With rSCAN in Quantum ESPRESSO 7.5, the band gaps were calculated for 6 crystals with the zinc-blende structure that contain sulfur, and the table collects the results. All structures used here had previously been relaxed with r2SCAN. Only the mean atomic mass is taken directly from the formula.

```
crystal  band gap (eV)  mean atomic mass (u)
BeS              3.584                    21
PtS              0.000                   114
YS               0.000                    60
CdS              1.349                    72
NbS              0.000                    62
ZnS              2.636                    49
```

As a tendency, crystals whose band gap is larger have a lower mean atomic mass. A counterexample is CdS, whose band gap of 1.349 eV is larger than the 0.000 eV of YS, while its mean atomic mass, 72 u, is higher than the 60 u found for YS.